Tabulated elastic constant C12 and Poisson's ratio for crystals that contain iodine

For 10 crystals that contain iodine, the elastic constant C12 and Poisson's ratio were computed with the unnamed plane-wave code using PBEsol. The values are collected in the table below.

| crystal | C12 (GPa) | Poisson's ratio |
|---|---|---|
| LaSc2S4I (P4/mmm) | 56.1 | 0.377 |
| InI (NiAs type) | 13.8 | 0.360 |
| K2Na2I2O (I4/mmm) | 2.7 | 0.303 |
| MgZr2IN3 (P4/mmm) | 124.4 | 0.284 |
| Cs2ZrI6 (Fm-3m) | 8.4 | 0.272 |
| Cs2HfI6 (Fm-3m) | 8.2 | 0.266 |
| Cs2PtI4 (P4/mmm) | 2.5 | 0.245 |
| AlI (NiAs type) | 4.5 | 0.231 |
| Th2SbIO2 (P4mm) | 60.6 | 0.214 |
| Th2AsIO2 (P4mm) | 20.2 | 0.108 |

At the upper end of the elastic constant C12 values stands MgZr2IN3 with 124.4 GPa. The lower end is held by Cs2PtI4, with 2.5 GPa. Ordering the crystals by elastic constant C12 does not bring any clear order into their values of Poisson's ratio. The 3 crystals that contain caesium have a mean elastic constant C12 of 6.4 GPa, compared with 40.3 GPa for the rest.